## Crystals of three elements: minimum direct gaps

In this section we turn to 10 crystals of three elements, whose minimum direct gaps were calculated with PBE+D3(BJ) using GPAW and are set out in the table below. Of the quantities in the table, only the mean atomic mass is not a calculated result, being given by the formula of each crystal.

```
crystal	structure	minimum direct gap (eV)	mean atomic mass (u)
ZrHf4S10	C2/m	0.900	75.1
AlPS4	P-42c	2.730	31.0
ZnSnTe2	R3m	0.510	109.8
MgCdTe2	I-42d	1.651	98.0
Cd2TeSe	P-4m2	0.511	107.8
CaAsTe3	R-3	0.870	99.6
WSeS	C2/m	1.358	98.3
Al2TeSe	Cm	1.086	65.1
ZnSnO2	Imma	1.659	54.0
PtSO	R3m	1.314	81.0
```

Among these crystals the minimum direct gap is largest for AlPS4, at 2.730 eV, and smallest for ZnSnTe2, at 0.510 eV. The minimum direct gap broadly moves against the mean atomic mass, so that crystals whose mean atomic mass is higher tend to have a minimum direct gap that is smaller. The tendency does not hold everywhere. Compared with Al2TeSe, MgCdTe2 has the higher mean atomic mass (98.0 u against 65.1 u) but a minimum direct gap that is larger, 1.651 eV against 1.086 eV. WSeS and ZrHf4S10 form another such case. The mean atomic mass of WSeS (98.3 u) is higher than that of ZrHf4S10 (75.1 u), and still the minimum direct gap of WSeS is larger, at 1.358 eV compared with 0.900 eV. A mean minimum direct gap of 0.926 eV is found for the 5 crystals that contain tellurium, and of 1.592 eV for the rest.